The table lists 8 point defects in crystals that contain selenium together with their gap between filled and empty levels and maximum atomic spin moment, calculated with PBEsol in VASP.

```
crystal	crystal structure	defect	gap between filled and empty levels (eV)	max. spin moment of an atom (μB)
ZnCr2Se2O2	Cm	P-doped, cell of 28 atoms	0.000	2.933
KFeSe2	C2/c	Cd-doped, cell of 32 atoms	0.000	2.871
MnSe2O6	P2_1/c	25% Sb	0.433	2.554
Ba2GeTe2Se2	P2_1/m	Bi-doped, cell of 28 atoms	0.077	0.298
Mg2ZnSe2S	Cmc2_1	Sb-doped, cell of 48 atoms	0.334	0.254
MgSe	wurtzite	Mg vacancy, cell of 35 atoms	0.000	0.248
LiGaSeS	Pmn2_1	Pb-doped, cell of 32 atoms	0.000	0.243
WSeS	–	N-doped, sheet, cell of 36 atoms	0.138	0.185
```

No systematic dependence of the gap between filled and empty levels on the maximum atomic spin moment can be discerned among the crystals listed.